# Computed minimum optical phonon frequency, volume per atom, lattice parameter c and maximum zone-centre phonon frequency without LO shift for crystals of space group R32

This table holds minimum optical phonon frequency, volume per atom, lattice parameter c and maximum zone-centre phonon frequency without LO shift for 11 crystals of space group R32. The calculations used SevenNet-l3i5+D3(BJ) as implemented in SevenNet.

```
crystal    min. optical phonon at Γ (cm⁻¹)  volume per atom (Å³)  c (Å)  max. phonon at Γ, no LO shift (cm⁻¹)
LaScAl2O6                          -194.21                10.266  12.84                                750.73
ZrAl2PbO6                          -230.38                10.463  12.90                                761.83
BaHfAl2O6                          -245.27                10.804  13.10                                739.65
BaAl2SnO6                          -223.47                11.159  13.44                                770.86
Sc2ZrPbO6                          -229.84                12.774  13.72                                693.24
YSc2TiO6                           -220.50                12.124  13.74                                634.18
YAlO3                               130.02                11.445  13.76                                704.20
YGaO3                               126.42                12.243  14.30                                623.41
YInO3                               128.99                13.880  15.00                                576.31
NaLiTa2S6                          -110.97                19.743  16.18                                480.41
GaInS3                               46.57                20.274  17.11                                341.88
```

The minimum optical phonon frequency and the lattice parameter c mostly go together: a higher minimum optical phonon frequency usually means a larger lattice parameter c. Compare LaScAl2O6 and Sc2ZrPbO6. LaScAl2O6 has a higher minimum optical phonon frequency (-194.21 cm⁻¹, against -229.84 cm⁻¹ for Sc2ZrPbO6), but a smaller lattice parameter c (12.84 Å, against 13.72 Å). The mean minimum optical phonon frequency is 41.23 cm⁻¹ for the 4 crystals that contain yttrium and -169.65 cm⁻¹ for the rest. In minimum optical phonon frequency, BaHfAl2O6 sits at the bottom with -245.27 cm⁻¹. YAlO3 sits at the top with 130.02 cm⁻¹. The minimum optical phonon frequency follows no single direction down the group. The values are YAlO3 130.02 cm⁻¹, YGaO3 126.42 cm⁻¹, YInO3 128.99 cm⁻¹.

Imaginary phonon frequencies appear in the table as negative numbers. Any one of them shows that the structure is not stable as it is.